For 7 crystals of space group R32, the densities of states near the Fermi level were calculated with r2SCAN using VASP. The results are given below. The crystal structures had been relaxed beforehand with PBEsol. No calculation is involved in the mean atomic mass, which is determined by the formula.

| crystal | DOS within 0.2 eV of the Fermi level (states/eV per atom) | mean atomic mass (u) |
|---|---|---|
| Ta3Nb3Si2 | 1.087 | 109.7 |
| Nb3Cr3Si2 | 0.478 | 61.4 |
| LaLuFe2O6 | 0.348 | 52.2 |
| Ni3S2 | 0.388 | 48.0 |
| LaFe2SbO6 | 0.343 | 46.8 |
| NaLiNb2S6 | 0.066 | 40.8 |
| SrZrFe2O6 | 0.385 | 38.7 |

As a rule, though with exceptions, the crystals with a higher mean atomic mass also have a higher density of states near the Fermi level. The tendency does not hold for LaFe2SbO6 and SrZrFe2O6. Although LaFe2SbO6 has the higher mean atomic mass, 46.8 u compared with 38.7 u, its density of states near the Fermi level of 0.343 states/eV per atom is lower than the 0.385 states/eV per atom of SrZrFe2O6. At 1.087 states/eV per atom, the density of states near the Fermi level of Ta3Nb3Si2 is the highest in the set. That of NaLiNb2S6, 0.066 states/eV per atom, is the lowest.